# Computed gap between filled and empty levels and maximum atomic spin moment for a set of rhodium-doped crystals

The table below lists the gap between filled and empty levels and maximum atomic spin moment of 12 rhodium-doped crystals, calculated with HSE06 in VASP. These calculations were performed on structures relaxed earlier with r2SCAN.

| crystal | crystal structure | defect | gap between filled and empty levels (eV) | max. spin moment of an atom (μB) |
|---|---|---|---|---|
| MgO | rock salt | Rh-doped, cell of 54 atoms | 2.694 | 0.796 |
| PbTiO3 | P4mm | Rh-doped, cell of 40 atoms | 2.155 | 0.840 |
| TiO2 | I4_1/amd | Rh-doped, cell of 30 atoms | 1.874 | 0.720 |
| ZnO | wurtzite | Rh-doped, cell of 36 atoms | 1.843 | 2.260 |
| ZnS | P6_3mc | Rh-doped, cell of 32 atoms | 1.617 | 1.910 |
| LiNbO3 | R3c | Rh-doped, cell of 40 atoms | 1.437 | 1.101 |
| SrTiO3 | I4/mcm | Rh-doped, cell of 40 atoms | 1.362 | 0.669 |
| LiTaO3 | R3c | Rh-doped, cell of 40 atoms | 1.349 | 1.122 |
| ZnTe | zinc blende | Rh-doped, cell of 32 atoms | 1.149 | 1.673 |
| Na2PdC2 | P-3m1 | Rh-doped, cell of 30 atoms | 0.831 | 0.789 |
| WO3 | P4/ncc | Rh-doped, cell of 32 atoms | 0.507 | 1.207 |
| RuSi | P2_13 | Rh-doped, cell of 32 atoms | 0.000 | 0.288 |

Among the crystals considered, Rh-doped MgO has the largest gap between filled and empty levels (2.694 eV) and Rh-doped RuSi the smallest (0.000 eV). A comparison of the maximum atomic spin moment with the gap between filled and empty levels reveals no clear trend for the crystals listed. Averaged over the 8 crystals that contain oxygen, the gap between filled and empty levels is 1.653 eV, and over the others 0.899 eV.